### Calculated lattice parameter a, formation energy, elastic constant C44 and Poisson's ratio for crystals of the CsCl type

We used SIESTA with LDA to calculate the lattice parameter a, formation energy, elastic constant C44 and Poisson's ratio of 13 crystals of the CsCl type. The table shows what came out.

```
crystal,a (Å),formation energy (eV/atom),C44 (GPa),Poisson's ratio
ZrRu,3.21,-0.6625,72.43,0.32
TiZn,3.05,-0.2026,117.90,0.33
AlNi,2.83,-0.7209,136.72,0.30
MnSi,2.75,-0.4772,142.17,0.29
AlRh,2.95,-1.1167,126.10,0.29
MgAg,3.24,-0.2919,69.03,0.31
ZnRh,2.95,-0.4041,140.83,0.31
ZnIr,2.97,-0.1788,158.01,0.33
MgAu,3.23,-0.6646,73.59,0.33
ScRu,3.14,-0.5617,49.94,0.34
ZnCo,2.79,-0.0627,160.97,0.31
HfCu,3.15,-0.1190,60.49,0.40
AlCo,2.79,-0.6943,159.73,0.24
```

The elastic constant C44 ranges from 49.94 GPa for ScRu up to 160.97 GPa for ZnCo. Most of the time, the crystals whose lattice parameter a is larger are the ones whose elastic constant C44 is lower. One case that goes against this is ZnIr compared with AlNi. With a lattice parameter a of 2.97 Å against 2.83 Å, ZnIr has the larger lattice parameter a, but its elastic constant C44 of 158.01 GPa is higher than the 136.72 GPa of AlNi.